## Point defects in crystals that contain oxygen: maximum atomic spin moment and gap between filled and empty levels

Below are 12 point defects in crystals that contain oxygen. For each, the table gives maximum atomic spin moment and gap between filled and empty levels, calculated with HSEsol in VASP 6.6.1. The structures were relaxed beforehand with PBEsol, a different method.

| crystal | crystal structure | defect | max. spin moment of an atom (μB) | gap between filled and empty levels (eV) |
|---|---|---|---|---|
| InFe3O6 | R3 | Hg-doped, cell of 40 atoms | 4.2 | 0.38 |
| GeO2 | P4_2/mnm | Fe-doped, cell of 24 atoms | 1.9 | 1.80 |
| TaVO5 | P4/nmm | V vacancy, cell of 27 atoms | 1.0 | 1.26 |
| K3NaCr2O8 | P-3m1 | 12.5% Br | 0.9 | 2.16 |
| HfO2 | Pca2_1 | 25% Nb | 0.8 | 1.25 |
| Zn3CdO4 | Amm2 | 16.7% Cu | 0.8 | 1.64 |
| MgZnO2 | P3m1 | 12.5% Cu | 0.6 | 0.00 |
| Rb2IBrO6 | R3m | 16.7% N | 0.6 | 2.05 |
| BaSrTi2O6 | Amm2 | 8.33% N | 0.5 | 1.63 |
| ZrHf3O8 | Amm2 | La-doped, cell of 24 atoms | 0.5 | 1.15 |
| YNbO4 | P2/c | Y vacancy, cell of 23 atoms | 0.5 | 1.11 |
| MoO3 | – | 8.33% P, sheet | 0.4 | 1.75 |

Gap between filled and empty levels spans from 0.00 eV for MgZnO2 with 12.5% Cu to 2.16 eV for K3NaCr2O8 with 12.5% Br. So K3NaCr2O8 with 12.5% Br has the largest gap between filled and empty levels and MgZnO2 with 12.5% Cu the smallest gap between filled and empty levels. Compare maximum atomic spin moment with gap between filled and empty levels. No clear pattern emerges in this table.